PBE+D3(BJ) calculations in VASP give the density of states near the Fermi level, formation energy and density shown below for 6 crystals that contain palladium.

| crystal | DOS within 0.2 eV of the Fermi level (states/eV per atom) | formation energy (eV/atom) | density (g/cm³) |
|---|---|---|---|
| TaNbPdSe6 (Cm) | 0.192 | -0.68 | 7.427 |
| HfPdTe2Se2 (Pm) | 0.330 | -0.62 | 8.067 |
| PdBi2 (C2/m) | 0.372 | -0.25 | 11.704 |
| PdPtTe2 (C2/m) | 0.519 | -0.29 | 10.433 |
| PdPtS2 (C2/m) | 0.546 | -0.26 | 8.885 |
| PdPtSe2 (C2/m) | 0.558 | -0.22 | 10.007 |

Values of density of states near the Fermi level run from 0.192 states/eV per atom (TaNbPdSe6) up to 0.558 states/eV per atom (PdPtSe2). Crystals whose formation energy is higher tend to have a higher density of states near the Fermi level as well. One case against the tendency is PdBi2 versus PdPtTe2: formation energy -0.25 eV/atom against -0.29 eV/atom, but density of states near the Fermi level 0.372 states/eV per atom against 0.519 states/eV per atom, so the density of states near the Fermi level of PdBi2 is lower. Mean density of states near the Fermi level: 0.541 states/eV per atom for the 3 crystals that contain platinum, 0.298 states/eV per atom for the others. Down the group, the density of states near the Fermi level shows no steady trend: PdPtS2 0.546 states/eV per atom, PdPtSe2 0.558 states/eV per atom, PdPtTe2 0.519 states/eV per atom.